Here I collect 10 films with (110) faces and give their mean nearest-neighbour distance and surface energy, each calculated with PBEsol using Quantum ESPRESSO 7.5.

| crystal | crystal structure | film | mean nearest-neighbour distance (Å) | surface energy (J/m²) |
|---|---|---|---|---|
| Li2MgTl(110) | Heusler | 4.7 Å | 2.9467 | 0.59 |
| Na2Se(110) | antifluorite | 19.4 Å | 2.9027 | 0.37 |
| TeSe(110) | P4/mmm | 8.6 Å | 2.7799 | 0.23 |
| Al2CoRu(110) | P4/mmm | 6.2 Å | 2.4720 | 2.49 |
| AlNiCuAg(110) | P4mm | 6.2 Å | 2.4546 | 1.51 |
| BaLi4P2(110) | I4_1/amd | 4.9 Å | 2.4516 | 0.78 |
| Cs2InAgF6(110) | Fm-3m | 9.6 Å | 2.2900 | 0.30 |
| Ni2SiGe(110) | Pmc2_1 | 8.7 Å | 2.2779 | 1.62 |
| TiS2(110) | I-42d | 5.7 Å | 2.2726 | −0.08 |
| Ti2C(110) | Fd-3m | 6.4 Å | 2.0618 | 2.17 |

Of all the crystals here, Li2MgTl(110) has the largest mean nearest-neighbour distance (2.9467 Å), while Ti2C(110) has the smallest (2.0618 Å). There is no clear tendency linking the surface energies and the mean nearest-neighbour distances of these crystals.